## Point defects in crystals that contain nitrogen: calculated maximum gap near the Fermi level and change in volume per atom

The table lists maximum gap near the Fermi level and change in volume per atom for 15 point defects in crystals that contain nitrogen, all calculated at the LDA level with Quantum ESPRESSO 7.5.

| crystal | crystal structure | defect | max. gap near the Fermi level (eV) | change in volume (%) |
|---|---|---|---|---|
| Si3N4 | Fd-3m | 16.7% Sb | 2.376 | 11.1 |
| GaAlN2 | P3m1 | 25% Sn | 0.895 | 5.2 |
| ScAlN2 | R3m | Si-doped, cell of 28 atoms | 1.159 | 5.0 |
| GaAl3N4 | P3m1 | S-doped, cell of 32 atoms | 2.592 | 4.4 |
| Al5GaN6 | P31m | 20% Zn | 3.404 | 2.0 |
| Al2GaN3 | P3m1 | 8.33% Sc | 3.291 | 1.7 |
| Al5Ga3N8 | Cm | Ge-doped, cell of 32 atoms | 3.072 | 1.2 |
| ScAlInN3 | P3m1 | C-doped, cell of 24 atoms | 1.342 | 1.1 |
| Sc3InN4 | Cmmm | Hg-doped, cell of 32 atoms | 0.380 | 0.7 |
| GaInN2 | P3m1 | O-doped, +0.75% biaxial strain in the (0001) plane, cell of 36 atoms | 0.356 | 0.5 |
| GaN | Cmc2_1 | 25% C, +1.2% biaxial strain in the (11-20) plane | 0.979 | 0.2 |
| Sc2InN3 | P-3m1 | 4.17% O | 0.363 | −0.1 |
| Sc2AlInN4 | P2/m | Ti-doped, −0.5% biaxial strain in the (001) plane, cell of 32 atoms | 1.163 | −0.6 |
| ScInN2 | Pmmn | 25% Mg | 2.056 | −0.7 |
| NaCNO | R3m | Li-doped, cell of 32 atoms | 4.263 | −3.0 |

No clear relation between maximum gap near the Fermi level and change in volume per atom shows up in this table. Averaged over the 6 crystals that contain indium, the change in volume per atom is 0.2 %, against 3.1 % for the rest. At 11.1 %, the change in volume per atom of Si3N4 with 16.7% Sb is the largest in the set, while Li-doped NaCNO sits at the bottom with −3.0 %.